The effective hole mass, ionisation energy, mean nearest-neighbour distance and band gap of 6 single layers have been calculated with SCAN, using VASP. The results are collected in the following table.

```
crystal       hole mass (mₑ)  ionisation energy (eV)  mean nearest-neighbour distance (Å)  band gap (eV)
BN                      0.64                   6.048                               1.4423            5.2
AlN                     1.47                   5.570                               1.7898            3.4
GaN                     1.19                   5.566                               1.8387            2.6
Bi2Sb2Te4SeS            0.43                   5.270                               2.9642            0.8
BiSbTe2Se               0.48                   5.277                               2.9921            0.8
Sb2Te3                  0.52                   5.029                               2.9114            0.8
```

- The effective hole mass ranges from 0.43 mₑ for Bi2Sb2Te4SeS to 1.47 mₑ for AlN.
- Crystals with a larger effective hole mass tend to have a smaller mean nearest-neighbour distance.
- One exception is given by AlN, whose effective hole mass (1.47 mₑ) is larger than that of BN (0.64 mₑ) while its mean nearest-neighbour distance (1.7898 Å) is larger than that of BN (1.4423 Å).
- A mean effective hole mass of 0.48 mₑ is found for the 3 crystals that contain tellurium, compared with 1.10 mₑ for the rest.